### Log entry: mean nearest-neighbour distance and surface energy of films that contain tellurium

Here are mean nearest-neighbour distance and surface energy for 12 films that contain tellurium. All values come from PBEsol calculations run in GPAW 26.7.0.

```
crystal            crystal structure    film  mean nearest-neighbour distance (Å)  surface energy (J/m²)
Al2TeC(11-20)                    R3m   7.2 Å                                2.092                   0.60
ReTeS(001)                     F-43m  15.1 Å                                2.461                   0.65
VNiTe4(010)                   P2_1/m   3.6 Å                                2.469                   0.44
PtTeSe(11-20)                   P3m1   5.9 Å                                2.510                   0.86
PdTeSe(11-20)                   P3m1   3.9 Å                                2.516                   0.57
Ge2TeS(11-20)                    R3m   4.0 Å                                2.519                   0.25
GaAgTeSe(010)                     Cc  12.9 Å                                2.522                   0.30
CdTe(10-10)                 wurtzite   4.0 Å                                2.739                   0.23
GeSn2Te2Se(11-20)               P3m1   8.5 Å                                2.772                   0.32
Pb2TeS(110)                   P4/mmm   6.3 Å                                2.829                   0.13
Sn2TeSe(100)                    C2/m  14.2 Å                                2.899                   0.36
SnTe(001)                  rock salt  18.9 Å                                3.000                   0.24
```

- In most cases the crystal with the higher surface energy has the smaller mean nearest-neighbour distance.
- Compare Sn2TeSe(100) with Ge2TeS(11-20): surface energy is 0.36 J/m² and 0.25 J/m², mean nearest-neighbour distance is 2.899 Å and 2.519 Å. So Sn2TeSe(100) has the higher surface energy but the larger mean nearest-neighbour distance.
- The surface energy of PtTeSe(11-20) is highest in the table at 0.86 J/m², while that of Pb2TeS(110) is lowest at 0.13 J/m².